### The surface energy and mean nearest-neighbour distance of films with (110) faces that contain arsenic

We computed the surface energy and mean nearest-neighbour distance of 7 films with (110) faces that contain arsenic at the SevenNet-l3i5 level in SevenNet, and the table gathers the values.

| crystal | crystal structure | film | surface energy (J/m²) | mean nearest-neighbour distance (Å) |
|---|---|---|---|---|
| CdSnAs2(110) | I-42d | 6.5 Å | 0.411 | 2.639 |
| InAs(110) | zinc blende | 6.4 Å | 0.438 | 2.675 |
| CdGeAs2(110) | I-42d | 12.6 Å | 0.444 | 2.506 |
| CaYAsS(110) | P4/mmm | 11.4 Å | 0.531 | 2.842 |
| GaAs(110) | zinc blende | 16.3 Å | 0.544 | 2.472 |
| YAsO4(110) | I4_1/amd | 5.0 Å | 0.763 | 1.816 |
| BAs(110) | zinc blende | 11.8 Å | 1.015 | 2.052 |

At the top end of the surface energy values sits BAs(110) with 1.015 J/m². At the bottom end is CdSnAs2(110) with 0.411 J/m². Crystals with a larger mean nearest-neighbour distance mostly show a lower surface energy, although not every pair need follow this. One departure concerns CaYAsS(110) and CdSnAs2(110). With 2.842 Å, CaYAsS(110) has a larger mean nearest-neighbour distance than CdSnAs2(110) with 2.639 Å, but its surface energy is higher: 0.531 J/m² compared with 0.411 J/m².